Listed below are 10 crystals that contain copper with their formation energy, minimum optical phonon frequency, volume per atom and maximum zone-centre phonon frequency without LO shift, as calculated with SevenNet-l3i5 in SevenNet 0.13.0.

```
crystal             formation energy (eV/atom)  min. optical phonon at Γ (cm⁻¹)  volume per atom (Å³)  max. phonon at Γ, no LO shift (cm⁻¹)
NiCu2Bi (Heusler)                        0.298                            64.65                  15.4                                   120
CaLiAlCu (F-43m)                        −0.082                           116.63                  18.1                                   323
FeCuP (P-62m)                           −0.103                          −105.41                  11.9                                   448
Cu3AuO2 (R-3m)                          −0.325                            57.45                  14.0                                   614
YCu4Au (F-43m)                          −0.342                            72.05                  15.1                                   275
AlCu2Pt (Cmmm)                          −0.349                            84.84                  13.6                                   320
InCuSe2 (P-4m2)                         −0.443                            49.63                  25.4                                   196
LiCu3O2 (R-3m)                          −0.753                            54.01                  13.0                                   639
Rb2ZnCuCl6 (P-3m1)                      −1.306                           −46.64                  26.4                                   234
Al2CuAuO4 (P-6m2)                       −1.982                            67.96                  10.9                                   706
```

No crystal in the table exceeded Al2CuAuO4 in maximum zone-centre phonon frequency without LO shift, which came to 706 cm⁻¹, and none fell below NiCu2Bi, at 120 cm⁻¹. Crystals with a higher maximum zone-centre phonon frequency without LO shift tended to have a smaller volume per atom. An exception was CaLiAlCu: its maximum zone-centre phonon frequency without LO shift of 323 cm⁻¹ was higher than the 275 cm⁻¹ of YCu4Au, yet its volume per atom, 18.1 Å³, was larger than that of YCu4Au, 15.1 Å³. Divided into the 3 crystals that contain oxygen and the remaining ones, the table gave mean values of maximum zone-centre phonon frequency without LO shift of 653 cm⁻¹ and 274 cm⁻¹. Imaginary frequencies were listed as negative numbers in the phonon table. Where one appeared, the structure was not stable in the form given.